For 13 crystals that contain manganese, the formation energy and net spin moment per atom were calculated with PBE+U, using VASP. The results are collected in the following table. The mean atomic mass listed in the table followed from the formula alone, not from the calculations.

| crystal | structure | formation energy (eV/atom) | mean atomic mass (u) | net moment per atom (μB) |
|---|---|---|---|---|
| GdMnP | P-62m | -0.82 | 81 | 1.38 |
| Mn2CrAsO7 | Cm | -1.94 | 32 | 1.00 |
| VMnTlF6 | P321 | -2.79 | 47 | 0.78 |
| Mn2ZnCu3F12 | Cmmm | -2.32 | 33 | 0.72 |
| Mn4FeNiO8 | P1 | -1.81 | 33 | 0.71 |
| CsTa3Mn2O10 | P4/mmm | -2.80 | 59 | 0.62 |
| SrMn2F10 | Pc | -2.89 | 30 | 0.46 |
| Eu2Mn5B4 | Fmmm | -0.10 | 57 | 0.35 |
| MnWBi3O9 | P2_1 | -1.90 | 72 | 0.29 |
| K2MnHgF6 | I4/mmm | -2.62 | 45 | 0.00 |
| Mg2MnFe2O5 | P1 | -2.21 | 30 | 0.00 |
| Ba4MnO5 | I4/m | -2.60 | 68 | 0.00 |
| MnPdAs2O7 | C2/c | -1.56 | 38 | 0.00 |

The formation energy and the mean atomic mass did not show any clear connection here. With a formation energy of -2.62 eV/atom for K2MnHgF6 and -2.60 eV/atom for Ba4MnO5, the two were almost equal in this respect, yet their mean atomic mass differed clearly, at 45 u against 68 u.